Crystals of space group P3m1: calculated Poisson's ratio and elastic constant C44

For each of the 12 crystals of space group P3m1 below, the Poisson's ratio and elastic constant C44 were calculated with SevenNet-0, using SevenNet 0.13.0.

```json
[
  {"crystal": "Zr4Hf2P5C", "Poisson's ratio": 0.30, "C44 (GPa)": 100},
  {"crystal": "AlBSbN", "Poisson's ratio": 0.31, "C44 (GPa)": 32},
  {"crystal": "Al3Sb2As", "Poisson's ratio": 0.33, "C44 (GPa)": 19},
  {"crystal": "Zr2Cr2SiC3", "Poisson's ratio": 0.33, "C44 (GPa)": 125},
  {"crystal": "Al2GaP3", "Poisson's ratio": 0.34, "C44 (GPa)": 26},
  {"crystal": "B6Sb5As", "Poisson's ratio": 0.34, "C44 (GPa)": 39},
  {"crystal": "Zn3Te2Se", "Poisson's ratio": 0.34, "C44 (GPa)": 15},
  {"crystal": "Al4Bi2SbP", "Poisson's ratio": 0.34, "C44 (GPa)": 16},
  {"crystal": "TaWMoP3", "Poisson's ratio": 0.37, "C44 (GPa)": 102},
  {"crystal": "Zn2TeS", "Poisson's ratio": 0.38, "C44 (GPa)": 12},
  {"crystal": "Cd2SbBr", "Poisson's ratio": 0.40, "C44 (GPa)": 5},
  {"crystal": "ZrHfMoN3", "Poisson's ratio": 0.47, "C44 (GPa)": 11}
]
```

There is a broad tendency for the Poisson's ratio to fall as the elastic constant C44 rises, with some exceptions. Compare TaWMoP3 and Al3Sb2As: the elastic constant C44 is higher for TaWMoP3 (102 GPa as opposed to 19 GPa), yet the Poisson's ratio of TaWMoP3 is higher, at 0.37 against 0.33. ZrHfMoN3 has the highest Poisson's ratio in the table, at 0.47, while Zr4Hf2P5C has the lowest, at 0.30. Zr4Hf2P5C and TaWMoP3 have almost the same elastic constant C44 (100 GPa and 102 GPa) but clearly different values of Poisson's ratio (0.30 and 0.37).